This table contains 20 crystals that contain indium. Their mean nearest-neighbour distance and density were not taken from experiment but calculated with PET-OMat-S in UPET. The column for the mean atomic mass is derived from the chemical formula of each crystal.

```json
[
  {"crystal": "InSb", "structure": "Immm", "mean atomic mass (u)": 118.3, "mean nearest-neighbour distance (Å)": 3.0463, "density (g/cm³)": 6.968},
  {"crystal": "Ga2InSb3", "structure": "P3m1", "mean atomic mass (u)": 103.3, "mean nearest-neighbour distance (Å)": 2.7205, "density (g/cm³)": 5.320},
  {"crystal": "Ba2YInSe5", "structure": "Cmc2_1", "mean atomic mass (u)": 97.0, "mean nearest-neighbour distance (Å)": 2.8304, "density (g/cm³)": 5.185},
  {"crystal": "AlGa2InSb4", "structure": "Cm", "mean atomic mass (u)": 96.0, "mean nearest-neighbour distance (Å)": 2.7100, "density (g/cm³)": 5.044},
  {"crystal": "Ga5InSb5As", "structure": "Pmm2", "mean atomic mass (u)": 95.6, "mean nearest-neighbour distance (Å)": 2.6707, "density (g/cm³)": 5.298},
  {"crystal": "InNi3Pd3Sn", "structure": "Pmm2", "mean atomic mass (u)": 91.1, "mean nearest-neighbour distance (Å)": 2.5350, "density (g/cm³)": 9.394},
  {"crystal": "NaLiIn2Te2", "structure": "P-3m1", "mean atomic mass (u)": 85.8, "mean nearest-neighbour distance (Å)": 3.2534, "density (g/cm³)": 4.791},
  {"crystal": "GaInAs2", "structure": "Aem2", "mean atomic mass (u)": 83.6, "mean nearest-neighbour distance (Å)": 2.5383, "density (g/cm³)": 5.219},
  {"crystal": "Al3In2Sb4P", "structure": "R3m", "mean atomic mass (u)": 82.9, "mean nearest-neighbour distance (Å)": 2.6426, "density (g/cm³)": 4.503},
  {"crystal": "Ca4InBi", "structure": "P4mm", "mean atomic mass (u)": 80.7, "mean nearest-neighbour distance (Å)": 3.2812, "density (g/cm³)": 3.905},
  {"crystal": "Ga3In3SbAs2P3", "structure": "Pm", "mean atomic mass (u)": 76.5, "mean nearest-neighbour distance (Å)": 2.5055, "density (g/cm³)": 4.872},
  {"crystal": "AlIn3As2P2", "structure": "Pmm2", "mean atomic mass (u)": 72.9, "mean nearest-neighbour distance (Å)": 2.5453, "density (g/cm³)": 4.592},
  {"crystal": "Al2In3BSb3P3", "structure": "P31m", "mean atomic mass (u)": 72.3, "mean nearest-neighbour distance (Å)": 2.3465, "density (g/cm³)": 4.607},
  {"crystal": "Al3Ga2InTe4S4", "structure": "Pm", "mean atomic mass (u)": 69.6, "mean nearest-neighbour distance (Å)": 2.5137, "density (g/cm³)": 4.416},
  {"crystal": "AlIn4P4N", "structure": "R3m", "mean atomic mass (u)": 62.4, "mean nearest-neighbour distance (Å)": 2.4227, "density (g/cm³)": 4.473},
  {"crystal": "In2B2SbAsN2", "structure": "R3m", "mean atomic mass (u)": 59.5, "mean nearest-neighbour distance (Å)": 1.8731, "density (g/cm³)": 5.997},
  {"crystal": "InCu2BS4", "structure": "I-4", "mean atomic mass (u)": 47.6, "mean nearest-neighbour distance (Å)": 2.1157, "density (g/cm³)": 4.449},
  {"crystal": "ScAl2In2N5", "structure": "C2/m", "mean atomic mass (u)": 39.9, "mean nearest-neighbour distance (Å)": 2.1274, "density (g/cm³)": 6.042},
  {"crystal": "ScAlGaInN4", "structure": "Pm", "mean atomic mass (u)": 39.1, "mean nearest-neighbour distance (Å)": 1.9764, "density (g/cm³)": 4.955},
  {"crystal": "Sc2Al2GaInN6", "structure": "C2", "mean atomic mass (u)": 34.4, "mean nearest-neighbour distance (Å)": 2.1048, "density (g/cm³)": 5.418}
]
```

The largest mean nearest-neighbour distance in the table is found for Ca4InBi (3.2812 Å), the smallest for In2B2SbAsN2 (1.8731 Å). The mean atomic mass and the mean nearest-neighbour distance largely increase together: the larger the mean nearest-neighbour distance, the higher the mean atomic mass in most cases. Against this tendency, the mean atomic mass of Ca4InBi (80.7 u) is lower than that of AlGa2InSb4 (96.0 u), even though the mean nearest-neighbour distance of Ca4InBi (3.2812 Å) is larger than that of AlGa2InSb4 (2.7100 Å).